Calculated formation energy, density of states near the Fermi level and lattice parameter c for crystals with the wurtzite structure

I calculated the formation energy, density of states near the Fermi level and lattice parameter c of 11 crystals with the wurtzite structure with PBEsol, using VASP 6.6.1, and the table lists the results.

\begin{tabular}{lrrr}
\hline
crystal & formation energy (eV/atom) & DOS within 0.2 eV of the Fermi level (states/eV per atom) & c (Å) \\
\hline
NbN & -0.928 & 0.290 & 5.970 \\
InSe & -0.277 & 0.400 & 8.442 \\
WN & -0.231 & 0.670 & 6.412 \\
PtGe & -0.213 & 0.399 & 8.581 \\
PdTe & -0.105 & 0.819 & 7.722 \\
CuSe & -0.094 & 0.711 & 6.566 \\
PdSe & -0.081 & 0.847 & 7.260 \\
IrSi & -0.046 & 0.519 & 6.108 \\
CoAs & 0.017 & 0.905 & 7.669 \\
WP & 0.071 & 0.654 & 8.147 \\
WC & 0.480 & 0.234 & 5.985 \\
\hline
\end{tabular}

Sorting the crystals by formation energy brings no clear order into their density of states near the Fermi level. Among the crystals that contain tungsten, 3 in all, the formation energy averages 0.107 eV/atom. The remaining crystals average −0.216 eV/atom. The formation energy ranges from −0.928 eV/atom for NbN to 0.480 eV/atom for WC.